Computed net spin moments per atom for a set of crystals of space group Pnma that contain oxygen

What follows is a table of net spin moments per atom for 6 crystals of space group Pnma that contain oxygen, computed with the unnamed plane-wave code at the r2SCAN level. The calculations start from crystal structures that had previously been relaxed with PBEsol. The mean atomic mass in the table is not a result of the calculations but follows directly from the chemical formula.

```
crystal  mean atomic mass (u)  net moment per atom (μB)
CaRuO3                     38                     0.400
VInO3                      43                     0.400
CrInO3                     43                     0.600
MnInO3                     44                     0.800
GdScO3                     50                     1.400
LuCrO3                     55                     0.600
```

The net spin moments per atom and mean atomic masses in the table broadly rise together, so that a crystal with a larger net spin moment per atom usually also has a higher mean atomic mass. An example that runs the other way is MnInO3, whose net spin moment per atom of 0.800 μB is larger than the 0.600 μB of LuCrO3, while its mean atomic mass, 44 u, is lower than the 55 u found for LuCrO3.